## Table of maximum atomic spin moment and change in volume per atom for point defects in crystals that contain silicon

The following 11 point defects in crystals that contain silicon were calculated with PBEsol in the unnamed plane-wave code, and the table gives their maximum atomic spin moment and change in volume per atom.

```
crystal  crystal structure                      defect  max. spin moment of an atom (μB)  change in volume (%)
Si2SnO6                 C2  Al-doped, cell of 36 atoms                              0.13                 -0.48
Si3GeO8                 C2   B-doped, cell of 48 atoms                              0.20                 -3.19
YScSiO5                 C2   F-doped, cell of 32 atoms                              0.20                  1.29
MgSiO3                C2/c                    12.5% Sb                              0.20                  3.83
CuRh2Si            Heusler  Ni-doped, cell of 32 atoms                              0.36                 -0.10
SiO2              P4_12_12                    6.25% Nb                              0.47                  3.31
Mg2SiO4              P-3m1                     3.12% N                              0.49                  0.45
SnSiO4                Cmmm                     3.12% N                              0.61                  0.44
Cu2SiS3                 Cc                       25% V                              0.97                  0.60
CdSiP2               I-42d   V-doped, cell of 40 atoms                              2.09                 -0.92
CsEuSi4               Pmmm  Al-doped, cell of 24 atoms                              6.63                  0.73
```

The largest change in volume per atom in the table belongs to MgSiO3 with 12.5% Sb (3.83 %), the smallest to B-doped Si3GeO8 (-3.19 %). The maximum atomic spin moment and the change in volume per atom show no consistent trend with respect to each other here.